This table holds calculated band gap, density and mean nearest-neighbour distance for 9 crystals that contain lead. The calculations were done in VASP at the r2SCAN+rVV10 level.

```
crystal,band gap (eV),density (g/cm³),mean nearest-neighbour distance (Å)
CsPbI3 (cubic perovskite),1.62,4.81,3.41
AlSiPbH (P3m1),0.00,5.89,2.09
SiGe3Pb2 (P3m1),0.00,6.54,2.58
Sn3PbSe4 (Pm-3m),0.00,6.70,3.01
SnPbBr2O2 (P4mm),0.00,7.03,2.51
AlPb (P4/mmm),0.00,7.96,3.21
SnPbO2 (Pma2),1.78,8.10,2.15
HgPbTe2 (P4/mmm),0.00,8.84,3.14
HfPbO3 (R3m),3.41,10.22,2.11
```

Sorting the crystals by band gap does not bring the mean nearest-neighbour distance into any recognisable order. Of the crystals in the table, CsPbI3 has the largest mean nearest-neighbour distance (3.41 Å) and AlSiPbH the smallest (2.09 Å).